The table below lists the surface energy and net spin moment per atom of 14 films that contain iron, all calculated with PBE in VASP 6.6.1.

```
crystal          crystal structure    film  surface energy (J/m²)  net moment per atom (μB)
FeRh(110)                CsCl type   6.4 Å                  1.907                      2.11
MnFeNi2(110)                P4/mmm   5.6 Å                  1.980                      2.02
MnFe2(010)                    Cmmm   8.0 Å                  2.537                      2.02
MnFe2CoNi2(001)               P2/m  12.2 Å                  1.840                      2.01
Fe3Ni2(010)                   Fmmm   5.7 Å                  2.254                      1.94
AlFe3(110)                   Fm-3m   6.1 Å                  2.146                      1.73
MnFeSe2(11-20)               P-3m1   7.6 Å                  0.586                      1.70
FePd3(100)                    Pmmn   4.4 Å                  1.408                      1.06
FeAuSe2(11-20)                 R3m   4.1 Å                  0.143                      0.98
Fe2TeO6(001)              P4_2/mnm   9.0 Å                  0.848                      0.89
TiFe2O5(001)                  Cmcm   5.1 Å                  0.495                      0.86
FeHSe2(010)                   Pnnm   8.9 Å                  0.280                      0.49
Sr2FeO4(001)                I4/mmm   6.2 Å                  0.518                      0.48
ZnAl3FeNi3(110)               P4mm   6.2 Å                  1.657                      0.21
```

The highest surface energy belongs to MnFe2(010) (2.537 J/m²). The lowest surface energy belongs to FeAuSe2(11-20) (0.143 J/m²). On the whole, the surface energy goes up with the net spin moment per atom: where the net spin moment per atom is larger, the surface energy tends to be higher too. Not every pair fits. FeAuSe2(11-20) has a net spin moment per atom of 0.98 μB and ZnAl3FeNi3(110) one of 0.21 μB, so the net spin moment per atom of FeAuSe2(11-20) is larger, but the surface energy of FeAuSe2(11-20) is lower: 0.143 J/m², compared with 1.657 J/m² for ZnAl3FeNi3(110). We find a further case in FeRh(110) and Fe3Ni2(010). With 2.11 μB, the net spin moment per atom of FeRh(110) is larger than the 1.94 μB of Fe3Ni2(010), yet the surface energy of FeRh(110), 1.907 J/m², is lower than that of Fe3Ni2(010), 2.254 J/m².